Effective electron mass, formation energy and band gap of crystals of space group Pna2_1

The table below lists the effective electron mass, formation energy and band gap of 6 crystals of space group Pna2_1, all calculated with r2SCAN in GPAW 26.7.0.

```
crystal  electron mass (mₑ)  formation energy (eV/atom)  band gap (eV)
ZnSnN2                0.071                     −0.0972            0.6
LiInSe2               0.255                     −1.0468            2.2
LiGaSe2               0.290                     −1.0555            2.7
ScInO3                0.386                     −2.7874            3.3
LiAlSe2               0.278                     −1.2626            3.8
ZnSiN2                0.342                     −0.9316            4.0
```

- A larger band gap generally goes along with a larger effective electron mass in this set.
- Not every pair follows this pattern. Although LiAlSe2 has a larger band gap than LiGaSe2, 3.8 eV versus 2.7 eV, its effective electron mass of 0.278 mₑ is smaller than that of LiGaSe2, which is 0.290 mₑ.
- Of all entries, ZnSiN2 shows the largest band gap and ZnSnN2 the smallest.